For 18 crystals that contain zinc, the mean nearest-neighbour distance and formation energy were calculated with PBE+D3(BJ), using Quantum ESPRESSO, and are summarised in the table.

```
crystal,structure,mean nearest-neighbour distance (Å),formation energy (eV/atom)
ZnPO3,R3,1.6551,-1.50
ZnO,rock salt,2.1470,-1.32
ZnCd2Cl6,C2/m,2.5502,-1.21
ZnO,P6_3/mmc,1.8875,-1.16
ZnSnO2,P4mm,2.0731,-1.13
ZnCd2Br6,P-3m1,2.7437,-1.04
ZnCdBr4,C2/m,2.6671,-1.04
ZnS,zinc blende,2.3249,-0.88
ZnCd2I6,P-3m1,2.9503,-0.82
ZnCdSeS,R3m,2.4087,-0.67
Zn3SeS2,C222,2.3852,-0.65
Zn2PBr,R3m,2.3578,-0.41
Zn3Cu3S5O,P3m1,2.1396,-0.37
ZnCdTe2,P-4m2,2.6941,-0.34
ZnHgTeSe,R3m,2.5988,-0.24
Zn3Au,Cu3Au type,2.7454,-0.12
ZnGeN2,R3m,1.8805,-0.09
ZnS3N,C2/m,1.8673,0.07
```

The formation energy is highest for ZnS3N, with 0.07 eV/atom, and lowest for ZnPO3, with -1.50 eV/atom. A clear connection between the formation energy and the mean nearest-neighbour distance is not apparent in these data. Averaged over the 5 crystals that contain oxygen, the formation energy is -1.10 eV/atom. For the remaining crystals the average is -0.57 eV/atom.